### Minimum direct gap and surface energy of films with (11-20) faces that contain nitrogen

The table lists the minimum direct gap and surface energy of 13 films with (11-20) faces that contain nitrogen, calculated with PBEsol in VASP.

\begin{tabular}{lrrrr}
\hline
crystal & crystal structure & film & minimum direct gap (eV) & surface energy (J/m²) \\
\hline
GaAl3N4(11-20) & P3m1 & 4.7 Å & 1.8 & 2.361 \\
ZnCdNF(11-20) & P3m1 & 6.8 Å & 0.2 & 0.650 \\
YAl2InN4(11-20) & R3m & 6.3 Å & 0.5 & 1.715 \\
Ga3AlN4(11-20) & P3m1 & 7.9 Å & 1.9 & 2.008 \\
GaBN2(11-20) & R3m & 8.6 Å & 2.1 & 0.925 \\
MgSiN2(11-20) & R3m & 6.2 Å & 1.7 & 1.160 \\
MgSnN2(11-20) & R3m & 6.8 Å & 0.4 & 1.436 \\
InAlN2(11-20) & R3m & 8.3 Å & 0.9 & 1.568 \\
In2AsN(11-20) & R3m & 3.9 Å & 1.5 & 0.374 \\
AlGa2P2N(11-20) & P3m1 & 3.6 Å & 2.3 & 0.485 \\
In3SbPN(11-20) & P3m1 & 8.1 Å & 0.3 & 0.308 \\
InN(11-20) & wurtzite & 5.3 Å & 0.4 & 1.489 \\
GaAlN2(11-20) & R3m & 7.8 Å & 1.9 & 2.194 \\
\hline
\end{tabular}

The highest surface energy in the table belongs to GaAl3N4(11-20) (2.361 J/m²), the lowest to In3SbPN(11-20) (0.308 J/m²). Here surface energy and minimum direct gap vary without a clear connection. Mean surface energy: 1.722 J/m² for the 6 crystals that contain aluminium, 0.906 J/m² for the rest.